The table collects the calculated lattice parameter c, density, mean nearest-neighbour distance and lattice parameter b of 9 crystals of space group Cmmm, obtained with HSE03 as implemented in the unnamed code.

\begin{tabular}{lrrrr}
\hline
crystal & c (Å) & density (g/cm³) & mean nearest-neighbour distance (Å) & b (Å) \\
\hline
AlWO4 & 2.8205 & 7.72 & 1.896 & 6.632 \\
HfTi2N & 3.0377 & 8.10 & 2.103 & 8.423 \\
HfW2N & 3.1014 & 15.98 & 2.144 & 8.181 \\
ZrTi3C4 & 3.1249 & 5.46 & 2.181 & 8.822 \\
HfMo2N & 3.1300 & 11.08 & 2.135 & 8.222 \\
ZrTa3C4 & 3.1828 & 12.40 & 2.232 & 8.996 \\
ZrNb3C4 & 3.1866 & 7.57 & 2.237 & 9.010 \\
ZrHf3C4 & 3.2916 & 11.11 & 2.324 & 9.311 \\
AlWSe4 & 3.5940 & 6.51 & 2.471 & 8.962 \\
\hline
\end{tabular}

Values of the lattice parameter c range from 2.8205 Å for AlWO4 to 3.5940 Å for AlWSe4. Crystals with a larger lattice parameter c tend to have a larger mean nearest-neighbour distance as well. One deviation is seen for HfMo2N compared with HfW2N: the lattice parameter c is larger for HfMo2N (3.1300 Å) than for HfW2N (3.1014 Å), whereas the mean nearest-neighbour distance of HfMo2N (2.135 Å) is smaller than that of HfW2N (2.144 Å).